Calculated effective electron mass and minimum direct gap of crystals of four elements

This table holds the effective electron mass and minimum direct gap that I calculated for 6 crystals of four elements. The calculations were done with PBEsol in CP2K. For the structures, I used those obtained earlier by relaxation with PBE+D3(BJ). I did not calculate the mean atomic mass. It is taken from the formula of each crystal.

```json
[
  {"crystal": "LuScBr2O2 (P4mm)", "mean atomic mass (u)": 68.62, "electron mass (mₑ)": 2.126, "minimum direct gap (eV)": 3.75},
  {"crystal": "Y4TeSeO4 (C2/m)", "mean atomic mass (u)": 62.62, "electron mass (mₑ)": 2.491, "minimum direct gap (eV)": 1.52},
  {"crystal": "Zr2Hf2SnS10 (P-3m1)", "mean atomic mass (u)": 65.25, "electron mass (mₑ)": 0.529, "minimum direct gap (eV)": 1.42},
  {"crystal": "HfSnSe2S2 (P3m1)", "mean atomic mass (u)": 86.54, "electron mass (mₑ)": 0.458, "minimum direct gap (eV)": 1.30},
  {"crystal": "LaNbBr2N2 (Pmm2)", "mean atomic mass (u)": 69.94, "electron mass (mₑ)": 0.613, "minimum direct gap (eV)": 0.78},
  {"crystal": "WMoSe2S2 (P-6m2)", "mean atomic mass (u)": 83.64, "electron mass (mₑ)": 0.588, "minimum direct gap (eV)": 0.67}
]
```

The minimum direct gap and the mean atomic mass tend to move in opposite directions: a larger minimum direct gap usually comes with a lower mean atomic mass. This does not hold for LuScBr2O2 and Y4TeSeO4. Although LuScBr2O2 has the larger minimum direct gap (3.75 eV against 1.52 eV), its mean atomic mass of 68.62 u is higher than that of Y4TeSeO4, 62.62 u. The largest minimum direct gap in the table belongs to LuScBr2O2 (3.75 eV), the smallest to WMoSe2S2 (0.67 eV).